Work function and density of states near the Fermi level of films with (110) faces

For 14 films with (110) faces, the work function and density of states near the Fermi level were calculated with PBE using GPAW. The values are given below. All structures were relaxed with PBEsol before these calculations were carried out.

```
crystal          crystal structure                    film  work function (eV)  DOS within 0.2 eV of the Fermi level (states/eV per atom)
Al2CuRu(110)                P4/mmm                   6.4 Å                4.70                                                      0.440
Mn2AlAu(110)                  Pmmm                   9.0 Å                4.55                                                      0.840
MnBe2Co(110)               Heusler                   3.7 Å                4.50                                                      0.615
ZnAlPd(110)           half-Heusler                  10.4 Å                4.29                                                      0.424
Zr3Nb2C5(110)                    –  8 Å, Nb at the surface                4.23                                                      0.445
PtSn4(110)                    Ccce                  11.2 Å                4.06                                                      0.438
TiGa(110)                   P4/mmm                   9.8 Å                4.03                                                      0.797
ScNbGa2(110)                P4/mmm                   8.2 Å                3.77                                                      0.762
Zr4CuAgPt2(110)                  –  9 Å, Ag at the surface                3.75                                                      0.916
Zr4CuAuPt2(110)                  –  9 Å, Au at the surface                3.75                                                      0.893
ZrC(110)                         –  8 Å, Zr at the surface                3.48                                                      0.458
Ti2N(110)                 I4_1/amd                   4.4 Å                3.25                                                      1.255
ZrN(110)                 rock salt                   9.7 Å                2.81                                                      0.352
Mg2ZnFeO4(110)                   –  8 Å, Fe at the surface                2.57                                                      0.451
```

Within this table, density of states near the Fermi level cannot be predicted from work function in any evident way. In terms of density of states near the Fermi level, Ti2N(110) comes out on top with 1.255 states/eV per atom, and ZrN(110) at the bottom with 0.352 states/eV per atom.